### Calculated minimum direct gaps for crystals that contain nitrogen

Below you'll find minimum direct gaps of 10 crystals that contain nitrogen, as calculated with AM05 in SIESTA. Structures came from an earlier relaxation with r2SCAN. The column for mean atomic mass doesn't depend on the calculations at all, only on the formula.

| crystal | structure | minimum direct gap (eV) | mean atomic mass (u) |
|---|---|---|---|
| MgHfN2 | I4_1/amd | 0.66 | 57.7 |
| Hf3Si3N8 | C2 | 1.77 | 52.3 |
| Ga5InN6 | R3 | 1.46 | 45.6 |
| GaN | wurtzite | 1.97 | 41.9 |
| ScGa5N6 | R3 | 2.27 | 39.8 |
| AlGa5N6 | R3 | 2.36 | 38.3 |
| Sc3InN4 | I4/mmm | 0.61 | 38.2 |
| Sc5InN6 | Cmmm | 0.43 | 35.3 |
| YAl2N3 | P2_1/m | 1.43 | 30.8 |
| Si3Ge3N8 | R3 | 3.20 | 29.6 |

Of all entries, Si3Ge3N8 shows the largest minimum direct gap, 3.20 eV, and Sc5InN6 the smallest, 0.43 eV. There's no obvious connection between mean atomic mass and minimum direct gap in these numbers. Similar mean atomic mass doesn't guarantee similar minimum direct gap. For AlGa5N6 and Sc3InN4, the mean atomic mass is 38.3 u and 38.2 u, while the minimum direct gap is 2.36 eV and 0.61 eV. The 3 crystals that contain indium have a mean minimum direct gap of 0.83 eV, the others one of 1.95 eV.